Crystals of four elements: elastic constant C13, formation energy and elastic constant C33

For 7 crystals of four elements the calculated elastic constant C13, formation energy and elastic constant C33 are given below. The calculations used PET-OMat-S and were run in UPET 0.3.1.

\begin{tabular}{lrrrr}
\hline
crystal & structure & C13 (GPa) & formation energy (eV/atom) & C33 (GPa) \\
\hline
Al2GaInN4 & P-42m & 125.5 & -0.789 & 237.23 \\
Ti4Co4NiRu & P4/mmm & 105.3 & -0.382 & 280.11 \\
Co2Pd2SiGe & P-6m2 & 99.1 & -0.190 & 271.71 \\
MnCr3GaIn & P4mm & 98.6 & 0.106 & 144.99 \\
InGe2BiP4 & I-4 & 38.2 & 0.143 & 25.10 \\
ZnCd5Te4Se2 & P3m1 & 24.2 & -0.502 & 68.43 \\
BaLa3As3S & P-6m2 & 16.3 & -1.429 & 84.96 \\
\hline
\end{tabular}

Elastic constant C33 and formation energy do not appear to be connected in any clear way here. The highest formation energy in the table belongs to InGe2BiP4 (0.143 eV/atom), the lowest to BaLa3As3S (-1.429 eV/atom).